**Minimum optical phonon frequency, formation energy and band gap for a set of crystals that contain strontium**

For 8 crystals that contain strontium, we calculated minimum optical phonon frequency, formation energy and band gap with PBEsol, using VASP. The results are given in the following table.

```
crystal                    min. optical phonon at Γ (cm⁻¹)  formation energy (eV/atom)  band gap (eV)
Sr2PtSO6 (C2/m)                                      105.9                      -1.771            1.9
SrICl (half-Heusler)                                  94.8                      -2.127            4.1
SrPtSb (P-6m2)                                        74.7                      -0.931            0.0
BaSrBi6 (P4/mmm)                                      30.9                      -0.501            0.0
SrZrO3 (R-3c)                                        -52.4                      -3.409            3.7
Sr2InPO6 (Fm-3m)                                    -100.4                      -2.411            1.4
SrPbO3 (cubic perovskite)                           -111.2                      -1.696            0.0
SrNb2O6 (P4/mmm)                                    -115.1                      -2.961            1.5
```

There is a general tendency for the band gap to be smaller in crystals whose formation energy is higher. Not every pair follows the rule. For Sr2PtSO6 the formation energy is -1.771 eV/atom and for Sr2InPO6 it is -2.411 eV/atom, yet the band gap of Sr2PtSO6 (1.9 eV) is larger than that of Sr2InPO6 (1.4 eV). The phonon frequencies below include a sign convention that is worth keeping in mind. An imaginary frequency is written as a negative number, and it shows that the structure is not stable in this form.